The volume per atom and net spin moment per atom of crystals of space group P-3m1

VASP was used to compute the volume per atom and net spin moment per atom of 12 crystals of space group P-3m1 with PBE. The table collects the results. The mean atomic mass is bookkeeping. It follows from the formula of each crystal.

| crystal | mean atomic mass (u) | volume per atom (Å³) | net moment per atom (μB) |
|---|---|---|---|
| CoCu2 | 62 | 11.6 | 0.52 |
| Co3Cu2 | 61 | 12.7 | 1.01 |
| Ti7Ni6Pt15 | 129 | 14.4 | 0.00 |
| Al5CoAg2 | 51 | 15.7 | 0.08 |
| V2GaPd2Rh | 81 | 14.6 | 0.00 |
| V2Ga3Cd9 | 94 | 20.9 | 0.00 |
| TaMnP2 | 74 | 14.4 | 0.50 |
| MnCuTe2 | 93 | 22.1 | 1.00 |
| Gd2SO2 | 76 | 17.3 | 2.80 |
| Ti2CrWN4 | 48 | 9.6 | 0.26 |
| V6BC3 | 35 | 10.4 | 0.00 |
| CrCuS2 | 45 | 15.2 | 0.75 |

- Co3Cu2 and MnCuTe2 nearly match in net spin moment per atom (1.01 μB and 1.00 μB). Their volume per atom values, 12.7 Å³ and 22.1 Å³, are far apart.
- The net spin moment per atom and the volume per atom show no clear link in this table.
- On average, the net spin moment per atom is 0.00 μB for the 3 crystals that contain vanadium, and 0.77 μB for the others.